For 12 films with (001) faces that contain palladium I computed the mean nearest-neighbour distance and work function with r2SCAN in the unnamed code, and the results are collected in the table below.

```
crystal          crystal structure                     film  mean nearest-neighbour distance (Å)  work function (eV)
Au2Pd(001)                  I4/mmm                    6.0 Å                               2.7965                 5.2
Pd2Pt(001)                  I4/mmm                    5.9 Å                               2.7444                 5.1
AlGaPd16(001)                    –   8 Å, Ga at the surface                               2.6593                 5.0
AlInPd16(001)                    –   8 Å, In at the surface                               2.6942                 5.0
PdSe2(001)                    Pa-3                    9.5 Å                               2.4499                 5.0
AlPd8(001)                  I4/mmm                    7.7 Å                               2.6317                 4.9
AlPd16Si(001)                    –   8 Å, Si at the surface                               2.5380                 4.9
Cu2Ag2PdSn(001)                  –  13 Å, Pd at the surface                               2.6812                 4.8
PdTe2(001)                    Pa-3                   16.7 Å                               2.7294                 4.7
Ni3PdSi4(001)                    –  11 Å, Pd at the surface                               2.2767                 4.6
Pd4Si3Ge(001)                    –  12 Å, Ge at the surface                               2.4252                 4.6
AlPd4Si3(001)                    –  12 Å, Al at the surface                               2.4243                 4.1
```

Of all the entries, Au2Pd(001) shows the largest work function (5.2 eV) and AlPd4Si3(001) the smallest (4.1 eV). There is a general tendency for the work function to be larger where the mean nearest-neighbour distance is larger, with some exceptions. This does not hold for PdTe2(001) and PdSe2(001): the mean nearest-neighbour distance of PdTe2(001) is larger (2.7294 Å compared with 2.4499 Å), but its work function is smaller, 4.7 eV against 5.0 eV. The mean work function is 4.5 eV over the 4 crystals that contain silicon and 5.0 eV over the others.